## Calculated effective electron mass and band gap of crystals of three elements

For 8 crystals of three elements, the effective electron mass and band gap were calculated with LDA (VWN) using FLEUR MaX-R8.1, and the results are collected in the following table. The crystal structures were relaxed beforehand with a different method, rev-vdW-DF2. While the other quantities were calculated, the mean atomic mass is obtained simply from the formula. Band gaps from LDA (VWN) tend to be smaller than measured band gaps.

| crystal | electron mass (mₑ) | mean atomic mass (u) | band gap (eV) |
|---|---|---|---|
| Ca2SO (P-4m2) | 0.5 | 32 | 2.236 |
| ZnSnO2 (P4mm) | 0.3 | 54 | 1.472 |
| ZnSnO2 (P2_1/m) | 0.4 | 54 | 1.104 |
| Sc2Ge2O5 (P-3m1) | 0.6 | 35 | 0.963 |
| Ge4SeS3 (Pm) | 0.3 | 58 | 0.896 |
| Ge2SeS (P2_1/c) | 0.3 | 64 | 0.795 |
| Sn4SeS3 (Pm) | 0.2 | 81 | 0.621 |
| MgSnS2 (P4mm) | 0.3 | 52 | 0.593 |

In this set, Sc2Ge2O5 stands at the top in effective electron mass, with 0.6 mₑ, and Sn4SeS3 at the bottom, with 0.2 mₑ. As a rule, though not without exceptions, the crystals whose effective electron mass is larger are those whose mean atomic mass is lower. The comparison of ZnSnO2 (P2_1/m) with MgSnS2 runs against this pattern. Although ZnSnO2 (P2_1/m) has a larger effective electron mass (0.4 mₑ versus 0.3 mₑ), its mean atomic mass of 54 u is higher than that of MgSnS2 (52 u).